## Table of calculated volume per atom, density and formation energy: crystals that contain indium

We calculate the volume per atom, density and formation energy of 17 crystals that contain indium with PBEsol, using VASP 6.6.1, and collect the values in the table below. The mean atomic mass in the table follows from the formula and is not a calculated result.

| crystal | volume per atom (Å³) | density (g/cm³) | formation energy (eV/atom) | mean atomic mass (u) |
|---|---|---|---|---|
| In2AuSb2 (P-1) | 24.573 | 9.057 | −0.059 | 134.0 |
| In2Bi (P6_3/mmc) | 27.835 | 8.722 | −0.003 | 146.2 |
| Sc2InBiN4 (P4/mmm) | 12.972 | 7.516 | −0.667 | 58.7 |
| YInN2 (Cm) | 13.428 | 7.164 | −0.881 | 57.9 |
| GaIn5N6 (P3m1) | 14.815 | 6.798 | −0.089 | 60.7 |
| Ba2VInO6 (P4/mmm) | 13.422 | 6.636 | −2.438 | 53.6 |
| Ga6InSb5N2 (R3m) | 24.239 | 5.725 | 0.166 | 83.6 |
| AlIn2B2Sb5 (C222_1) | 26.135 | 5.636 | 0.287 | 88.7 |
| Ga5InSbAs5 (P3m1) | 24.581 | 5.403 | −0.239 | 80.0 |
| AlGa3In2Sb5As (Cm) | 29.513 | 5.390 | −0.094 | 95.8 |
| AlInSe2 (C2/c) | 25.151 | 4.947 | −0.644 | 74.9 |
| In2CuCl3 (P-3m1) | 22.600 | 4.893 | −0.575 | 66.6 |
| LiTi2InO6 (R3) | 10.755 | 4.840 | −2.660 | 31.3 |
| Al4GaIn5As6P4 (Pm) | 24.328 | 4.522 | −0.300 | 66.3 |
| AlGaInP3 (C222_1) | 21.870 | 3.853 | −0.376 | 50.7 |
| Al3InAs2P2 (C2) | 22.767 | 3.716 | −0.423 | 50.9 |
| V2InTlO6 (R3) | 24.051 | 3.570 | −1.629 | 51.7 |

- LiTi2InO6 marks the lower end of the volume per atom values with 10.755 Å³, and AlGa3In2Sb5As the upper end with 29.513 Å³.
- Ranking the crystals by mean atomic mass and by volume per atom gives broadly similar orders, with a higher mean atomic mass usually meaning a larger volume per atom.
- Sc2InBiN4 departs from this tendency: its mean atomic mass is higher than that of AlGaInP3 (58.7 u against 50.7 u), yet its volume per atom is smaller (12.972 Å³ against 21.870 Å³).